## Computed distance to the site's neighbours, substitution energy and change in volume per atom of bismuth-doped crystals

We calculate the distance to the site's neighbours, substitution energy and change in volume per atom of 17 bismuth-doped crystals with PET-OMat-S+D3(BJ), using UPET 0.3.1, and collect the results below.

```
crystal,crystal structure,defect,mean distance to neighbours (Å),substitution energy (eV),change in volume (%)
Na3Sb,Cmcm,"Bi-doped, −1.2% biaxial strain in the (11-20) plane, cell of 32 atoms",3.2761,0.3,0.3
TiSnSeS3,P3m1,"Bi-doped, cell of 24 atoms",2.9694,1.7,2.1
Ga2In2TeSe3,P3m1,"Bi-doped, cell of 32 atoms",2.9356,1.2,-0.6
WS2,P6_3/mmc,"Bi-doped, cell of 24 atoms",2.8469,2.5,3.2
ZrSn2Se5S,P3m1,"Bi-doped, cell of 36 atoms",2.8314,0.9,0.8
Se,P3_121,"Bi-doped, −2.25% biaxial strain in the (0001) plane, cell of 27 atoms",2.7779,-0.1,0.9
Mo4Se3S5,P3m1,"Bi-doped, cell of 36 atoms",2.7691,5.2,2.9
Sn4SeS7,Pm,"Bi-doped, cell of 24 atoms",2.7360,1.2,1.1
GaSe,R3m,"Bi-doped, cell of 28 atoms",2.6853,2.0,2.1
GaAs,zinc blende,"Bi-doped, cell of 32 atoms",2.6645,1.2,2.2
Cu2ZnSnS4,I-42m,"Bi-doped, cell of 32 atoms",2.6425,1.2,1.4
CdCu2GeS4,Pmn2_1,"Bi-doped, cell of 32 atoms",2.6376,1.4,3.3
Zn2SeS,R3m,"Bi-doped, cell of 32 atoms",2.6007,3.6,3.2
ZnSnO3,R32,"Bi-doped, cell of 40 atoms",2.2595,2.5,1.7
Mg2HfGeO6,R3,"Bi-doped, cell of 40 atoms",2.2476,8.0,1.4
MgGa2GeN4,Pmm2,"Bi-doped, +2% biaxial strain in the (001) plane, cell of 32 atoms",2.2025,3.5,2.7
SiC,P6_3mc,"Bi-doped, cell of 32 atoms",2.1436,5.5,3.8
```

The substitution energy ranges from -0.1 eV for Bi-doped Se up to 8.0 eV for Bi-doped Mg2HfGeO6. Crystals with a larger change in volume per atom mostly have a higher substitution energy as well. The trend fails for Bi-doped CdCu2GeS4 against Bi-doped Mg2HfGeO6: Bi-doped CdCu2GeS4 leads in change in volume per atom (3.3 % against 1.4 %), but its substitution energy is lower (1.4 eV against 8.0 eV). The mean substitution energy is 4.3 eV over the 3 crystals that contain germanium and 2.1 eV over the others. Defect energies refer to neutral defects, with atoms exchanged with the pure elements.